Crystals of space group I4mm: formation energy and volume per atom

The rows hold 14 crystals of space group I4mm. Their formation energy and volume per atom are calculated values, obtained with PBEsol in Quantum ESPRESSO. Mean atomic mass comes from the formula alone, not from the calculations.

\begin{tabular}{lrrr}
\hline
crystal & formation energy (eV/atom) & mean atomic mass (u) & volume per atom (Å³) \\
\hline
Ti7C3N4 & -1.55 & 31 & 9.5 \\
AlNiCu & -0.35 & 50 & 11.7 \\
Li2TaNbO6 & -2.63 & 38 & 12.3 \\
MgTi2PbO6 & -2.61 & 42 & 12.8 \\
NiMoGe & -0.01 & 76 & 13.2 \\
BaCuPbO4 & -1.32 & 67 & 13.7 \\
VAlMo & -0.20 & 58 & 14.5 \\
In2Ni3Au & -0.05 & 100 & 15.5 \\
CaIrSi3 & -0.68 & 63 & 17.1 \\
TiWO5 & -2.43 & 45 & 17.4 \\
Li4ZrTi3 & 0.12 & 33 & 18.9 \\
SrAuSi3 & -0.45 & 74 & 19.0 \\
ZrWO5 & -2.57 & 51 & 19.5 \\
VMoS5 & -0.24 & 44 & 29.5 \\
\hline
\end{tabular}

No crystal in the table exceeds VMoS5 in volume per atom, at 29.5 Å³. None falls below Ti7C3N4, at 9.5 Å³. Formation energy and volume per atom show no clear relation in this table.